### Computed Debye temperature, elastic constant C12, Poisson's ratio and band gap, crystals with the spinel structure that contain selenium

For 6 crystals with the spinel structure that contain selenium, the table shows Debye temperature, elastic constant C12, Poisson's ratio and band gap. These are results of PBE calculations run in GPAW.

| crystal | elastic Debye temperature (K) | C12 (GPa) | Poisson's ratio | band gap (eV) |
|---|---|---|---|---|
| Y2MgSe4 | 230 | 43.17 | 0.336 | 1.33 |
| CaY2Se4 | 177 | 44.82 | 0.393 | 2.17 |
| Y2ZnSe4 | 243 | 42.82 | 0.315 | 0.25 |
| Cr2CdSe4 | 253 | 53.86 | 0.327 | 0.39 |
| Al2CdSe4 | 270 | 55.13 | 0.319 | 1.26 |
| ZnAl2Se4 | 320 | 54.54 | 0.282 | 1.37 |

Of the crystals listed, Al2CdSe4 has the highest elastic constant C12 (55.13 GPa). The lowest belongs to Y2ZnSe4 (42.82 GPa). On the whole, the Debye temperature is higher where the elastic constant C12 is higher. One exception: CaY2Se4 has a higher elastic constant C12 than Y2ZnSe4, 44.82 GPa against 42.82 GPa, but a lower Debye temperature, 177 K against 243 K. Mean elastic constant C12: 43.60 GPa for the 3 crystals that contain yttrium, 54.51 GPa for the rest.